Calculations with rev-vdW-DF2 in VASP 6.6.1 gave the electron affinity and mean nearest-neighbour distance of 14 sheets that contain chlorine, which are collected in this table.

\begin{tabular}{lrrr}
\hline
crystal & form & electron affinity (eV) & mean nearest-neighbour distance (Å) \\
\hline
FeCl3 & single layer & 7.0 & 2.39 \\
ScFeCl6 & single layer & 6.9 & 2.41 \\
MnNi2Cl6 & 2 layers & 5.8 & 2.40 \\
Ag2ReCl6 & 2 layers & 5.7 & 2.41 \\
CoIrCl6 & single layer & 5.4 & 2.27 \\
MoCl3 & 2 layers & 5.1 & 2.40 \\
CoAs2PCl2 & 2 layers & 5.0 & 2.23 \\
CdCl2 & 4 layers & 4.6 & 2.66 \\
ScAlCl6 & single layer & 4.3 & 2.36 \\
Zn3CdCl8 & 2 layers & 4.0 & 2.50 \\
AlCl3 & 2 layers & 2.7 & 2.33 \\
MgCl2 & 4 layers & 2.6 & 2.51 \\
Mg3ICl5 & single layer & 2.5 & 2.55 \\
AlClO & 2 layers & 2.3 & 2.02 \\
\hline
\end{tabular}

No crystal in the table had a mean nearest-neighbour distance above that of CdCl2, which was 2.66 Å, or below that of AlClO, which was 2.02 Å. The electron affinities did not follow the mean nearest-neighbour distances in any clear way. The mean nearest-neighbour distance of FeCl3, 2.39 Å, was close to that of MoCl3, 2.40 Å. Their electron affinities differed clearly, however: 7.0 eV against 5.1 eV.